## Computed values of density of states near the Fermi level, maximum shift of a host atom, defect formation energy and outward shift of the neighbours for point defects in crystals that contain oxygen

Calculations with PBEsol in VASP yield the density of states near the Fermi level, maximum shift of a host atom, defect formation energy and outward shift of the neighbours of 10 point defects in crystals that contain oxygen, which the table collects.

\begin{tabular}{lrrrrrr}
\hline
crystal & crystal structure & defect & DOS within 0.4 eV of the Fermi level (states/eV per atom) & max. shift of a host atom (Å) & defect formation energy (eV) & mean outward shift of neighbours (Å) \\
\hline
SrCaCu2O4 & P4/mmm & Ca vacancy, cell of 31 atoms & 0.355 & 0.1 & 7.633 & 0.1 \\
TiNbPb2O6 & P4/mmm & O vacancy (next to 2 Nb), cell of 29 atoms & 0.289 & 0.2 & 5.280 & 0.1 \\
IrRuO4 & P-42\_1m & O vacancy (next to 1 Ir and 2 Ru), cell of 23 atoms & 0.563 & 0.1 & 3.893 & -0.1 \\
TiIrO4 & P-42\_1m & Ir vacancy, cell of 23 atoms & 0.481 & 0.2 & 3.572 & 0.1 \\
IrWO4 & Cmmm & Ir-on-W antisite, cell of 24 atoms & 0.339 & 0.1 & 3.408 & 0.0 \\
RuBiO3 & R3c & O vacancy, cell of 29 atoms & 0.569 & 0.5 & 3.135 & -0.2 \\
Ti3AlO6 & R3 & Ti vacancy (site 1 of 3), cell of 39 atoms & 0.500 & 0.2 & 1.872 & 0.1 \\
CuO & P4\_2/mmc & O vacancy, +1.5\% biaxial strain in the (001) plane, cell of 31 atoms & 0.568 & 0.1 & 0.910 & -0.1 \\
CdNi3O4 & Pm-3m & Ni-on-Cd antisite, cell of 32 atoms & 0.615 & 0.3 & -1.253 & -0.3 \\
ZrNbO4 & P-4m2 & Zr-on-Nb antisite, cell of 24 atoms & 0.413 & 0.3 & -3.297 & 0.0 \\
\hline
\end{tabular}

The highest density of states near the Fermi level in the table belongs to the Ni-on-Cd antisite in CdNi3O4, the lowest density of states near the Fermi level to the O vacancy in TiNbPb2O6. Crystals with a higher density of states near the Fermi level tend to have a smaller outward shift of the neighbours, though not without exception. The Ir vacancy in TiIrO4 and the Ir-on-W antisite in IrWO4 go against this tendency: the Ir vacancy in TiIrO4 has the higher density of states near the Fermi level of the two (0.481 states/eV per atom against 0.339 states/eV per atom), yet its outward shift of the neighbours, 0.1 Å, is larger than that of the Ir-on-W antisite in IrWO4, 0.0 Å.